## Defect formation energy and density of states near the Fermi level of point defects in crystals that contain germanium

The values below are calculated, not measured. They give the defect formation energy and density of states near the Fermi level of 18 point defects in crystals that contain germanium, from r2SCAN runs in VASP.

```
crystal	crystal structure	defect	defect formation energy (eV)	DOS within 0.4 eV of the Fermi level (states/eV per atom)
Si6GeC5	Pmm2	Ge interstitial, cell of 49 atoms	5.9	0.1
W3MoSi7Ge	Pmm2	Ge-on-W antisite (next to 1 Ge and 9 Si), cell of 24 atoms	5.8	0.3
Sc3GeN2	P6_3/mmc	Sc vacancy (6-fold site), cell of 35 atoms	4.6	0.2
Sc5Ta5Ge6	Pm	Ge vacancy (site 1 of 6), cell of 31 atoms	3.5	0.6
Si5Ge5Pb2	P3m1	Ge vacancy (site 5 of 5), cell of 35 atoms	2.8	0.2
Si9GeC2	Cm	Si vacancy (site 9 of 9), cell of 23 atoms	2.6	0.2
Si5GeC4	Imm2	C vacancy (site 1 of 2), cell of 29 atoms	2.6	0.1
GeSn4C3	R3m	C interstitial, cell of 33 atoms	2.4	0.1
CoNi3SiGe3	Pm	Si-on-Ni antisite (next to 2 Co, 4 Ge, 2 Ni and 2 Si), cell of 32 atoms	2.3	0.3
Si4GeC	Imm2	C-on-Si antisite (next to 1 Ge and 3 Si), cell of 30 atoms	1.0	0.0
LaCuAuGe2	I-4m2	Cu vacancy, cell of 24 atoms	0.5	0.3
SiGe2Sn	Pmn2_1	Ge-on-Si antisite, cell of 32 atoms	-0.1	0.0
Ge2Sn	P3m1	Ge-on-Sn antisite (site 2 of 2), cell of 24 atoms	-0.1	0.1
Si2Ge7Sn	R3m	Ge-on-Si antisite (next to 3 Ge and 1 Sn), cell of 40 atoms	-0.1	0.0
Pt2SiGe	Pm	Si-on-Ge antisite (site 2 of 4), cell of 32 atoms	-0.3	0.2
Si2GeSnC2	P3m1	Ge vacancy (site 2 of 2), cell of 47 atoms	-0.5	0.1
Ge3C	P2/m	C interstitial, cell of 33 atoms	-1.0	0.2
Ti2Ag2SiGe	Pmn2_1	Ti-on-Ag antisite (next to 2 Ag, 3 Ge, 1 Si and 6 Ti), cell of 24 atoms	-1.3	0.7
```

The Ge interstitial in Si6GeC5 has the highest defect formation energy in the table, 5.9 eV. The Ti-on-Ag antisite in Ti2Ag2SiGe has the lowest, -1.3 eV. In this table, the defect formation energy and the density of states near the Fermi level show no clear relation. Each defect is neutral, and its energy is for exchange of atoms with the pure elements.